Computed density and lattice parameter a for a set of crystals of space group Fd-3m that contain oxygen

The data set covers 9 crystals of space group Fd-3m that contain oxygen. For each of them the density and lattice parameter a were calculated in the unnamed code with r2SCAN, and the results are listed in the table.

| crystal | density (g/cm³) | a (Å) |
|---|---|---|
| TiO2 | 1.83 | 8.345 |
| Fe3O4 | 5.10 | 8.451 |
| CsSe2O6 | 5.46 | 9.800 |
| LiTe2O6 | 4.29 | 10.353 |
| NaTe2O6 | 4.47 | 10.359 |
| KTe2O6 | 4.63 | 10.383 |
| RbTe2O6 | 5.15 | 10.403 |
| CsTe2O6 | 5.64 | 10.446 |
| Y2Hf2O7 | 7.51 | 10.457 |

Across the table, crystals with a larger lattice parameter a tend to have a higher density as well, although the trend is not strict. One departure from this trend is KTe2O6: its lattice parameter a of 10.383 Å is larger than that of CsSe2O6 (9.800 Å), yet its density, 4.63 g/cm³, is lower than the 5.46 g/cm³ of CsSe2O6. In the series LiTe2O6 4.29 g/cm³, NaTe2O6 4.47 g/cm³, KTe2O6 4.63 g/cm³, RbTe2O6 5.15 g/cm³, CsTe2O6 5.64 g/cm³, where only one element changes as it moves down its group, the density rises at every step. The density is highest for Y2Hf2O7, with 7.51 g/cm³, and lowest for TiO2, with 1.83 g/cm³. With lattice parameters a of 10.403 Å and 10.457 Å, RbTe2O6 and Y2Hf2O7 are almost alike in this respect, yet their densities differ clearly, at 5.15 g/cm³ and 7.51 g/cm³.